For each of 9 crystals that contain titanium, the table gives the formation energy and mean nearest-neighbour distance as calculated with RPBE in VASP.

| crystal | structure | formation energy (eV/atom) | mean nearest-neighbour distance (Å) |
|---|---|---|---|
| ZrTi2VSi4 | Pmmm | -0.4144 | 2.605 |
| Ti2TaNbAl8Ni4 | Fmm2 | -0.3028 | 2.589 |
| ZrTiSi2 | Pmmn | -0.5330 | 2.642 |
| TiWN | P3m1 | -0.6396 | 2.107 |
| Hf2TiNbN4 | I-4m2 | -1.3475 | 2.219 |
| LaYTi2O6 | Fm-3m | -2.8735 | 2.142 |
| Hf2TiTaN4 | I-4m2 | -1.3407 | 2.225 |
| SrMgTi2O6 | Fm-3m | -2.6333 | 2.125 |
| TiTaC | P3m1 | -0.6244 | 2.168 |

The formation energies and mean nearest-neighbour distances broadly rise together: crystals with a higher formation energy mostly show a larger mean nearest-neighbour distance. One departure from the tendency involves Ti2TaNbAl8Ni4 and ZrTiSi2. Although Ti2TaNbAl8Ni4 has the higher formation energy of the two, at -0.3028 eV/atom against -0.5330 eV/atom, its mean nearest-neighbour distance of 2.589 Å is smaller than the 2.642 Å of ZrTiSi2. At 2.642 Å, the mean nearest-neighbour distance of ZrTiSi2 is the largest in the table. The mean nearest-neighbour distance of TiWN, at 2.107 Å, is the smallest.